## Computed density of states near the Fermi level and Fermi velocity for crystals that contain niobium

The following table holds density of states near the Fermi level and Fermi velocity of 13 crystals that contain niobium, as computed with PBEsol in VASP. Before these calculations, another method, PBE, relaxes the crystal structures. The column of mean atomic mass comes from the chemical formula alone.

```
crystal	structure	DOS within 0.2 eV of the Fermi level (states/eV per atom)	mean atomic mass (u)	mean Fermi velocity (×10⁵ m/s)
Nb2SeS	P-6m2	0.74	74.21	4.500
NbN	zinc blende	0.69	53.46	3.827
NbW	P2_1/m	0.66	138.37	6.196
HfNbC2	P-6m2	0.51	73.85	4.351
NbWMo2	Cmm2	0.48	117.16	6.866
NbNi3	I4/mmm	0.44	67.25	3.898
NbMoN2	P-3m1	0.40	54.22	5.946
NbZn3	Cu3Au type	0.36	72.26	5.374
HfNbN2	P-6m2	0.35	74.85	4.553
Nb2CN	R-3m	0.31	52.96	7.239
TaNbN2	P3m1	0.25	75.47	3.272
NbB	Cmcm	0.24	51.86	5.817
TaNbN2	P-6m2	0.20	75.47	4.345
```

In this table the mean atomic mass and the density of states near the Fermi level show no clear relation. For the density of states near the Fermi level, Nb2SeS leads the table with 0.74 states/eV per atom, and TaNbN2 (P-6m2) comes last with 0.20 states/eV per atom. The mean atomic mass hardly separates Nb2SeS (74.21 u) from HfNbC2 (73.85 u). The density of states near the Fermi level does, with 0.74 states/eV per atom against 0.51 states/eV per atom.